Table of mean nearest-neighbour distance and minimum direct gap for sheets that contain selenium

Calculations with r2SCAN, run in VASP, provide the mean nearest-neighbour distance and minimum direct gap of the 17 sheets that contain selenium below.

```
crystal       mean nearest-neighbour distance (Å)  minimum direct gap (eV)
WMoTeSe3                                   2.5616                     1.39
Hf3Te2Se3S                                 2.6698                     0.53
SnPbSe2                                    2.7574                     1.75
Ga4TeSe2S                                  2.4436                     1.90
WMoTe3Se                                   2.6309                     1.23
GeSnBi4Se8                                 2.8256                     0.48
Pt2SnSe6                                   2.5330                     1.58
In3TeSeS                                   2.6272                     1.96
Pt2Se3S                                    2.4556                     1.80
GeSe                                       2.5377                     2.81
GeAsSe                                     2.3950                     2.25
Sb2Se3                                     2.6555                     1.16
Pt2SnTe3SeS2                               2.5291                     1.48
CdSe                                       2.5545                     1.65
Ga6Te3SeS2                                 2.4495                     1.93
Ga2SeS                                     2.4001                     2.77
SbAsTeSe2                                  2.8102                     1.12
```

A larger minimum direct gap generally goes along with a smaller mean nearest-neighbour distance in this table, although the trend is not strict. Compared with Pt2SnTe3SeS2, In3TeSeS has a larger minimum direct gap (1.96 eV against 1.48 eV) and still a mean nearest-neighbour distance that is larger (2.6272 Å against 2.5291 Å). At 2.8256 Å, the mean nearest-neighbour distance of GeSnBi4Se8 is the largest in the table. The smallest mean nearest-neighbour distance belongs to GeAsSe, with 2.3950 Å.